For 13 films with (11-20) faces, the table gives the density of states near the Fermi level and work function as we calculate them with WC, using SIESTA. Before these calculations, PBEsol relaxes all crystal structures.

| crystal | crystal structure | film | DOS within 0.2 eV of the Fermi level (states/eV per atom) | work function (eV) |
|---|---|---|---|---|
| Zr3Nb2(11-20) | – | 8 Å, Nb at the surface | 1.383 | 3.67 |
| Sc2Zr3(11-20) | – | 8 Å, Sc at the surface | 1.277 | 2.19 |
| TaVC(11-20) | P3m1 | 4.5 Å | 0.906 | 3.43 |
| NbVC(11-20) | P3m1 | 4.5 Å | 0.871 | 3.17 |
| WMoC(11-20) | P3m1 | 7.6 Å | 0.705 | 3.96 |
| Li2Mg4CoAu(11-20) | R-3m | 6.8 Å | 0.618 | 3.42 |
| VN(11-20) | WC type | 8.1 Å | 0.613 | 3.85 |
| NbVN2(11-20) | P3m1 | 7.7 Å | 0.583 | 3.71 |
| Ga3InC3(11-20) | P-6m2 | 5.2 Å | 0.442 | 4.23 |
| YSi2(11-20) | P6/mmm | 6.1 Å | 0.376 | 3.89 |
| ZnCu6(11-20) | R-3m | 6.4 Å | 0.371 | 4.31 |
| TiTaC2(11-20) | R-3m | 7.7 Å | 0.341 | 3.79 |
| CdSnTe2(11-20) | R-3m | 6.5 Å | 0.339 | 4.51 |

Sorting the rows by work function shows that the density of states near the Fermi level mostly drops along the way, so a larger work function tends to mean a lower density of states near the Fermi level. Zr3Nb2(11-20) and NbVC(11-20) go against this tendency: Zr3Nb2(11-20) has the larger work function (3.67 eV against 3.17 eV), yet its density of states near the Fermi level is higher, 1.383 states/eV per atom against 0.871 states/eV per atom. We find nearly the same work function for Zr3Nb2(11-20) and NbVN2(11-20), 3.67 eV and 3.71 eV, while their values of density of states near the Fermi level, 1.383 states/eV per atom and 0.583 states/eV per atom, differ clearly. For the remaining crystals the mean density of states near the Fermi level is 0.599 states/eV per atom, while for the 3 that contain niobium it is 0.946 states/eV per atom. CdSnTe2(11-20) gives the lowest density of states near the Fermi level we find in this table, 0.339 states/eV per atom, while Zr3Nb2(11-20) gives the highest density of states near the Fermi level, 1.383 states/eV per atom.